In the table that follows, 6 crystals that contain carbon are listed together with their bulk modulus, mean nearest-neighbour distance and shear modulus, as calculated with PET-OMat-S in UPET 0.3.1.

| crystal | bulk modulus (GPa) | mean nearest-neighbour distance (Å) | shear modulus (GPa) |
|---|---|---|---|
| Y3Ti3Al2C2 (P4mm) | 94.9 | 2.3642 | 61 |
| Ti2Nb2CN3 (I4/mmm) | 275.7 | 2.1589 | 153 |
| MgZn3C4N8 (R-3m) | 97.2 | 1.4777 | 30 |
| HfVSiC (R3m) | 162.6 | 2.2498 | 53 |
| Si2Ge4Sn3C (Imm2) | 62.2 | 2.3137 | 39 |
| Ta3NbC4 (Pm-3m) | 311.0 | 2.2423 | 174 |

Of all entries, the shear modulus of Ta3NbC4 is the highest, with 174 GPa. The shear modulus of MgZn3C4N8 is the lowest, with 30 GPa. As a rule, though not without exceptions, the crystals with the higher shear moduli are also those with the higher bulk moduli. An exception is provided by Y3Ti3Al2C2 and MgZn3C4N8. The shear modulus is higher for Y3Ti3Al2C2, at 61 GPa compared with 30 GPa, yet the bulk modulus of Y3Ti3Al2C2 is lower, at 94.9 GPa compared with 97.2 GPa.